**Computed elastic constant C11, elastic constant C12, maximum zone-centre phonon frequency without LO shift and formation energy for crystals of space group R-3m**

This table lists 9 crystals of space group R-3m. For each one it gives the elastic constant C11, elastic constant C12, maximum zone-centre phonon frequency without LO shift and formation energy. All values were calculated with PET-MAD-S 1.6 in UPET.

| crystal | C11 (GPa) | C12 (GPa) | max. phonon at Γ, no LO shift (cm⁻¹) | formation energy (eV/atom) |
|---|---|---|---|---|
| Hf8C5 | 322.3 | 57.01 | 639.4 | -0.89 |
| AlGa4N5 | 518.6 | 143.05 | 708.6 | -0.46 |
| Ac4LiHgGe2 | 65.1 | 38.97 | 253.0 | -0.47 |
| BaHgTe2 | 36.4 | 49.32 | 111.0 | -0.98 |
| Li2Ga4PtRh | 175.4 | 73.44 | 369.5 | -0.63 |
| Li4CdP2 | 75.2 | 8.09 | 414.7 | -0.64 |
| Ga13C2 | 120.5 | 42.64 | 752.0 | 0.14 |
| Cd5TeS4 | 110.5 | 56.57 | 277.4 | -0.66 |
| Zr2V2C3N | 264.6 | 320.28 | 707.2 | -0.87 |

Which crystal has the highest elastic constant C12? That's Zr2V2C3N, at 320.28 GPa. The lowest belongs to Li4CdP2, at 8.09 GPa. Put the elastic constant C11 next to the elastic constant C12. Mostly, when one goes up, so does the other. The trend isn't perfect. Compare Li4CdP2 with BaHgTe2. Elastic constant C11: 75.2 GPa and 36.4 GPa. Elastic constant C12: 8.09 GPa and 49.32 GPa. So Li4CdP2 has the higher elastic constant C11, but its elastic constant C12 is lower.